**Results for crystals of three elements, elastic constant C11 and elastic constant C33**

This table covers 12 crystals of three elements. For each, the elastic constant C11 and elastic constant C33 were computed with PET-OMat-S. UPET was used.

```
crystal            C11 (GPa)  C33 (GPa)
Cu8Se3S5 (P3m1)         91.8        111
Co2RhRu (P3m1)         389.1        380
Mn2Co5Pt (P4/mmm)      368.9        226
TiCu2Au (P4/mmm)       147.5        177
CdCuS2 (P-4m2)          94.0         70
CoNiRu2 (R-3m)         419.8        435
GaAuSe2 (P-3m1)         64.5        116
Al4PN3 (R3m)           242.2        331
HfSiGe2 (P3m1)          72.8        145
CoPdSi (P-62m)         271.0        256
PdPtSi4 (R-3m)         223.4        172
TaW2N3 (P-62m)         612.7        570
```

Of all entries, the elastic constant C33 of TaW2N3 is highest (570 GPa). That of CdCuS2 is lowest (70 GPa). The elastic constant C33 and the elastic constant C11 tend to rise together. A higher elastic constant C33 is mostly found with a higher elastic constant C11. Against this tendency, the elastic constant C11 of GaAuSe2 (64.5 GPa) is lower than that of CdCuS2 (94.0 GPa), although GaAuSe2 has a higher elastic constant C33 (116 GPa against 70 GPa). A further exception is given by Al4PN3 and Mn2Co5Pt. The elastic constant C33 of Al4PN3 is higher, 331 GPa compared with 226 GPa. Its elastic constant C11, however, is lower: 242.2 GPa for Al4PN3, 368.9 GPa for Mn2Co5Pt.